In the table, 13 crystals of space group I4mm are listed together with their density and maximum zone-centre phonon frequency without LO shift, obtained from PET-OMAD-S calculations performed in UPET 0.3.1.

| crystal | density (g/cm³) | max. phonon at Γ, no LO shift (cm⁻¹) |
|---|---|---|
| CrMo2TeO12 | 4.1 | 1016 |
| ZrWO5 | 4.3 | 1003 |
| WMoO5 | 4.9 | 934 |
| YScAlN3 | 4.8 | 751 |
| ZnSnPbS3 | 6.0 | 322 |
| HfTi3Ge2 | 7.8 | 321 |
| Cd4PbSe2S3 | 6.8 | 280 |
| Pt6SbP | 17.4 | 261 |
| HgSnPbS3 | 7.4 | 256 |
| LaGa3Pt | 9.2 | 224 |
| Cs2PbI5Br | 5.2 | 133 |
| In2PdSn2 | 8.4 | 127 |
| CdSnPbTe3 | 7.4 | 121 |

An inverse relation between density and maximum zone-centre phonon frequency without LO shift is observed: a higher density mostly goes with a lower maximum zone-centre phonon frequency without LO shift. Compare HfTi3Ge2 and Cs2PbI5Br: the density is higher for HfTi3Ge2 (7.8 g/cm³ against 5.2 g/cm³), whereas the maximum zone-centre phonon frequency without LO shift of HfTi3Ge2 is higher (321 cm⁻¹ against 133 cm⁻¹). This does not follow the tendency. Separating the 3 crystals that contain oxygen from the others gives mean maximum zone-centre phonon frequencies without LO shift of 984 cm⁻¹ and 280 cm⁻¹, respectively. Of the crystals listed, CrMo2TeO12 has the highest maximum zone-centre phonon frequency without LO shift, 1016 cm⁻¹, and CdSnPbTe3 has the lowest maximum zone-centre phonon frequency without LO shift, 121 cm⁻¹.